**Change in volume per atom, substitution energy and density of states near the Fermi level of point defects in crystals that contain zirconium**

Here are 9 point defects in crystals that contain zirconium. The columns show change in volume per atom, substitution energy and density of states near the Fermi level. These are calculated values. The method is r2SCAN, and the program is the unnamed code.

```
crystal     crystal structure                      defect  change in volume (%)  substitution energy (eV)  DOS within 0.4 eV of the Fermi level (states/eV per atom)
ZrTi2C3                 P-3m1   P-doped, cell of 24 atoms                 3.811                       0.7                                                       0.18
ZrTa4C5                  R-3m  Cl-doped, cell of 40 atoms                 2.213                       2.4                                                       0.28
Zr2HfTiN4                P2/m  Pb-doped, cell of 32 atoms                 3.070                       7.6                                                       0.34
Zr2W2C3                   R3m   B-doped, cell of 28 atoms                 0.630                       0.1                                                       0.35
Zr2HfTi2N5                 Cm   B-doped, cell of 30 atoms                 1.204                       2.6                                                       0.36
ZrTi3Si4               Cmc2_1  As-doped, cell of 32 atoms                 0.364                       0.3                                                       0.37
ZrTiSi2Ge2                 C2  Cu-doped, cell of 36 atoms                 0.253                       1.2                                                       0.40
Zr3InN2              P6_3/mmc   B-doped, cell of 36 atoms                 1.325                       2.1                                                       0.44
ZrPdAs                  P-62m  Ti-doped, cell of 27 atoms                −0.927                       0.7                                                       0.60
```

A larger change in volume per atom mostly goes with a lower density of states near the Fermi level. The link is not strict. Not every pair fits. B-doped Zr3InN2 has the larger change in volume per atom, 1.325 % compared with 0.630 % for B-doped Zr2W2C3. Its density of states near the Fermi level, 0.44 states/eV per atom, is higher than the 0.35 states/eV per atom of B-doped Zr2W2C3. Averages help here. The 3 crystals that contain carbon reach a mean change in volume per atom of 2.218 %. The rest give a mean of 0.881 %. The top value of the change in volume per atom belongs to P-doped ZrTi2C3: 3.811 %. The bottom value belongs to Ti-doped ZrPdAs: −0.927 %. Two conventions apply. The defects are neutral. Atoms are exchanged with the pure elements.